We calculate the density of states near the Fermi level, distance to the site's neighbours and change in volume per atom of 7 point defects in crystals that contain aluminium with r2SCAN, using VASP, and collect the values in the table below.

| crystal | crystal structure | defect | DOS within 0.4 eV of the Fermi level (states/eV per atom) | mean distance to neighbours (Å) | change in volume (%) |
|---|---|---|---|---|---|
| ScAl2 | cubic Laves | 12.5% Hf | 0.461 | 3.1420 | -0.8 |
| Ti5Al2C3 | R-3m | 16.7% In | 0.327 | 3.0117 | 1.2 |
| ZrAl3 | I4/mmm | 8.33% Ga | 0.265 | 2.9271 | -0.2 |
| AlCu | C2/m | 20% Sn | 0.226 | 2.8123 | 6.7 |
| TiAl6W | C2/m | Ga-doped, cell of 24 atoms | 0.237 | 2.7826 | 0.0 |
| Ti4Al11Ni | P4mm | 9.09% Si | 0.431 | 2.7673 | -1.5 |
| Al4Cu15 | P4/mmm | 25% Zn | 0.285 | 2.5729 | -0.2 |

In general, the density of states near the Fermi level falls as the change in volume per atom rises, although not in every case. The tendency does not hold between Ti5Al2C3 with 16.7% In and ZrAl3 with 8.33% Ga: the change in volume per atom is 1.2 % for Ti5Al2C3 with 16.7% In and -0.2 % for ZrAl3 with 8.33% Ga, but the density of states near the Fermi level is 0.327 states/eV per atom for Ti5Al2C3 with 16.7% In and 0.265 states/eV per atom for ZrAl3 with 8.33% Ga, so Ti5Al2C3 with 16.7% In has the higher density of states near the Fermi level. ScAl2 with 12.5% Hf has the highest density of states near the Fermi level in the table, at 0.461 states/eV per atom, and AlCu with 20% Sn the lowest, at 0.226 states/eV per atom.